This entry covers 13 single layers. Their mean nearest-neighbour distance and density of states near the Fermi level were calculated with PBEsol, using VASP.

```
crystal,mean nearest-neighbour distance (Å),DOS within 0.2 eV of the Fermi level (states/eV per atom)
CuSn5O6,2.104,0.070
TiTaSnS6,2.408,0.194
HfSnSe4,2.672,0.198
Zr2SnTeSe3S2,2.630,0.199
ZnCuAsBr,2.404,0.242
LuNbSe6,2.586,0.250
GePbSe2S2,2.499,0.267
HfReSe2S2,2.450,0.283
ZrSnTe4,2.892,0.322
Ta3SnSe8,2.598,0.424
ReW2S6,2.396,0.500
ZrVSe2S2,2.448,0.521
Pt2TeS,2.451,0.557
```

In this set, the density of states near the Fermi level does not follow the mean nearest-neighbour distance in any clear way. Of all entries, ZrSnTe4 shows the largest mean nearest-neighbour distance (2.892 Å). The smallest mean nearest-neighbour distance belongs to CuSn5O6 (2.104 Å).